The following 9 crystals of space group I4_1/amd that contain oxygen were calculated with PET-OMAD-S in UPET 0.3.1. The table gives their elastic constant C11, mean nearest-neighbour distance and entropy at 298 K.

| crystal | C11 (GPa) | mean nearest-neighbour distance (Å) | entropy at 298 K (J/(K·mol of atoms)) |
|---|---|---|---|
| ZrCO4 | 387.8 | 1.5241 | 11.7 |
| ZrSiO4 | 389.8 | 1.7149 | 14.5 |
| HfSiO4 | 418.2 | 1.7107 | 15.4 |
| SnSiO4 | 364.2 | 1.7124 | 15.6 |
| YPO4 | 262.3 | 1.6762 | 15.8 |
| TiO2 | 359.6 | 1.9264 | 17.5 |
| ScAsO4 | 240.8 | 1.7908 | 17.8 |
| LuAsO4 | 187.6 | 1.8173 | 22.2 |
| YTaO4 | 243.1 | 1.9173 | 23.6 |

The elastic constant C11 mostly decreases as the entropy at 298 K increases, with some exceptions. HfSiO4 is an exception to this: its entropy at 298 K is higher than that of ZrCO4 (15.4 J/(K·mol of atoms) against 11.7 J/(K·mol of atoms)), yet its elastic constant C11 is higher (418.2 GPa against 387.8 GPa).